Elemental crystals, volume per atom and density from calculation

We report calculated volume per atom and density for 16 elemental crystals. Calculations used PBE+D2 in Quantum ESPRESSO.

```
crystal        volume per atom (Å³)  density (g/cm³)
Ru (hcp)                     13.310           12.610
Ag (hcp)                     17.610           10.171
Ni (fcc)                     10.351            9.415
Sn (I4_1/amd)                26.998            7.301
Sn (hcp)                     28.981            6.802
Te (C2/m)                    31.211            6.789
Sn (fcc)                     29.491            6.684
Te (P3_221)                  32.325            6.555
Te (P3_121)                  32.328            6.554
Se (Pbam)                    22.310            5.878
Sn (diamond)                 34.238            5.757
Ge (diamond)                 22.384            5.388
C (diamond)                   5.654            3.527
Si (diamond)                 19.800            2.355
C (R-3m)                      8.771            2.274
Si (Cmcm)                    21.424            2.177
```

Sn (diamond) has the largest volume per atom in the table (34.238 Å³), and C (diamond) has the smallest volume per atom (5.654 Å³). No correlation between density and volume per atom can be identified from these values. Densities are obtained as mean atomic mass over volume per atom. A factor of 1.6605 converts u/Å³ into g/cm³. Crystals that contain tellurium (3 in total) show a mean volume per atom of 31.955 Å³, compared with 20.102 Å³ for the others.